Volume per atom and density across crystals of space group R-3m that contain tungsten

The table lists 9 crystals of space group R-3m that contain tungsten with their volume per atom and density. All values come from PBE calculations run in the unnamed plane-wave code.

| crystal | volume per atom (Å³) | density (g/cm³) |
|---|---|---|
| W2Cl | 17.95 | 12.43 |
| PtW5Te | 17.94 | 16.42 |
| AgW2 | 17.82 | 14.77 |
| TaW4 | 16.47 | 18.48 |
| Ti2W3 | 16.12 | 13.33 |
| W3Mo2 | 15.99 | 15.44 |
| W3Si2 | 15.05 | 13.41 |
| WSi2C3 | 14.77 | 5.17 |
| W2O | 12.88 | 16.49 |

W2Cl has the largest volume per atom here, 17.95 Å³. W2O has the smallest, 12.88 Å³. The volume per atom and the density do not track each other here. Knowing one tells you little about the other. We can write density as mass per atom over volume per atom. In u and Å³, that ratio needs a factor of 1.6605. Then it comes out in g/cm³.